**Calculated band gaps of crystals that contain sulfur**

For 8 crystals that contain sulfur, the band gaps given below were calculated with r2SCAN+D3(BJ) using VASP. The mean atomic mass is not a calculated result but follows directly from the chemical formula.

```
crystal            mean atomic mass (u)  band gap (eV)
BeS (zinc blende)                    21           3.67
PbS (CsCl type)                     120           0.00
PH12C6SN3 (R3m)                       8           4.62
MgS (zinc blende)                    28           4.21
ZnS (zinc blende)                    49           2.77
MnS (rock salt)                      43           0.00
MoS2 (P6_3/mmc)                      53           1.02
PbS (zinc blende)                   120           1.07
```

As the mean atomic mass increases, the band gap tends to decrease. Take PbS (zinc blende) and MnS. The mean atomic mass of PbS (zinc blende) is higher, 120 u against 43 u, but its band gap, 1.07 eV, is larger than that of MnS, 0.00 eV.